Quantum ESPRESSO 7.5 was used with PBEsol for all entries. The table holds electron affinity, band gap and surface energy. It covers 7 films that contain sulfur.

| crystal | crystal structure | film | electron affinity (eV) | band gap (eV) | surface energy (J/m²) |
|---|---|---|---|---|---|
| LiNbS2(10-10) | P6_3/mmc | 5.8 Å | 4.52 | 0.1 | 1.5 |
| Mg5TeS4(11-20) | R-3m | 3.8 Å | 3.36 | 1.8 | 0.6 |
| Mg2Zn3S5(11-20) | R3m | 5.8 Å | 3.31 | 2.8 | 0.6 |
| Zn3BeSeS3(11-20) | R3m | 7.5 Å | 3.41 | 2.6 | 0.4 |
| Mg2Zn3Se2S3(11-20) | R3m | 3.9 Å | 3.37 | 2.9 | 0.4 |
| Cu2SiSeS2(010) | Imm2 | 16.5 Å | 4.24 | 0.3 | 0.4 |
| Cd4Te2SeS(11-20) | R3m | 8.8 Å | 4.14 | 1.4 | 0.2 |

Among these crystals, LiNbS2(10-10) has the largest electron affinity. Mg2Zn3S5(11-20) has the smallest one. Compare the band gap with the electron affinity. Crystals with a larger band gap mostly have a smaller electron affinity. This is a tendency, not a rule. An exception is Zn3BeSeS3(11-20) compared with Mg5TeS4(11-20). Its band gap is larger: 2.6 eV versus 1.8 eV. Its electron affinity is larger: 3.41 eV versus 3.36 eV. The mean electron affinity is 3.35 eV for the 3 crystals that contain magnesium. It is 4.08 eV for the remaining ones.